For 9 point defects in crystals that contain copper, the maximum shift of a host atom and outward shift of the neighbours were calculated with PET-OMAD-S, using UPET. The results are given in the table below.

```
crystal     crystal structure                                                                                       defect  max. shift of a host atom (Å)  mean outward shift of neighbours (Å)
CdCu2SiSe4                I-4                                                                 Cd vacancy, cell of 31 atoms                          0.275                                 -0.27
GaInCu2Te4                I-4                                                          Cu-on-Te antisite, cell of 32 atoms                          0.692                                 -0.20
Mg3Cu5                   C222                                                   Cu vacancy (site 2 of 4), cell of 31 atoms                          0.309                                 -0.01
AlCuPt2                P4/mmm                                                          Al-on-Cu antisite, cell of 32 atoms                          0.100                                  0.01
In5CuSe8                F-43m                                  Cu-on-Se antisite (next to 1 Cu and 3 In), cell of 28 atoms                          0.337                                  0.03
Al4CuPt                  I422                                                          Al-on-Pt antisite, cell of 24 atoms                          0.115                                  0.03
Be4AlCu                  Imm2  Cu-on-Be antisite (12-fold site), −4.5% biaxial strain in the (110) plane, cell of 36 atoms                          0.078                                  0.04
Cu5AuSn2                 Amm2                                            Sn-on-Cu antisite (site 3 of 3), cell of 32 atoms                          0.512                                  0.10
Ca2CuBr2O2                  –                                                          Ca vacancy, sheet, cell of 27 atoms                          0.230                                  0.19
```

The largest maximum shift of a host atom in the table belongs to the Cu-on-Te antisite in GaInCu2Te4 (0.692 Å), and the smallest belongs to the Cu-on-Be antisite in Be4AlCu (0.078 Å). Knowing the outward shift of the neighbours of a crystal in this table says little about its maximum shift of a host atom. Of the crystals in the table, 3 contain aluminium. Their mean maximum shift of a host atom is 0.098 Å, while the remaining crystals average 0.393 Å.